**Table of crystals of space group Immm with their Poisson's ratio and Young's modulus**

For 12 crystals of space group Immm, the table gives Poisson's ratio and Young's modulus. Everything in it was computed with PBE in VASP.

```
crystal    Poisson's ratio  Young's modulus (GPa)
TaBi2SbO8           0.3223                 155.77
ZrHf3O8             0.2918                 260.85
HfGeSn2O8           0.2875                 233.48
TiSiSn2O8           0.2797                 263.81
Pb5SeS4             0.2618                  73.65
Si2GeSnO8           0.2535                 333.58
Sc3In2N5            0.2454                 279.32
Al2InN3             0.2414                 325.78
TaVB4               0.1954                 532.82
LuSc2N3             0.1877                 351.49
MgScB4              0.1463                 361.22
MgTiB4              0.1448                 419.89
```

At the top end for Poisson's ratio is TaBi2SbO8 with 0.3223. At the bottom is MgTiB4 with 0.1448. Broadly, the crystals with a higher Young's modulus are the ones with a lower Poisson's ratio, though there are exceptions. One exception is ZrHf3O8 compared with Pb5SeS4: the Young's modulus of ZrHf3O8 is higher (260.85 GPa against 73.65 GPa), but its Poisson's ratio is higher, at 0.2918 against 0.2618. TaVB4 and MgScB4 are another exception: TaVB4 has the higher Young's modulus (532.82 GPa against 361.22 GPa), but its Poisson's ratio is higher (0.1954 against 0.1463). Taking the 3 crystals that contain boron as one group, their mean Poisson's ratio is 0.1622, while the other crystals average 0.2635.

Calculations of this kind can't show whether all of these crystals can be made. A few of them exist only on paper so far.